Calculated band gaps of crystals of space group I-4

The calculations cover 6 crystals of space group I-4. They were run with RS-DDH in VASP. The table collects the resulting band gaps. These calculations use structures that were relaxed with PBEsol. The mean atomic mass is not a calculated result. It follows directly from the formula.

```
crystal	mean atomic mass (u)	band gap (eV)
Zn2InPN4	41.6	2.860
MgGa2Te4	96.3	2.084
MgGa2Se4	68.5	3.082
Zn2AlPN4	30.6	4.714
ScZn2PN4	32.8	3.525
Zn2GaPN4	35.9	4.085
```

A larger band gap usually means a lower mean atomic mass in this table. The link is a tendency, not an exact one. An exception appears with MgGa2Se4 and Zn2InPN4. Of the two, MgGa2Se4 has the larger band gap: 3.082 eV versus 2.860 eV. Its mean atomic mass, however, is higher: 68.5 u versus 41.6 u. Of all crystals in the table, Zn2AlPN4 has the largest band gap, at 4.714 eV. The smallest band gap belongs to MgGa2Te4, at 2.084 eV.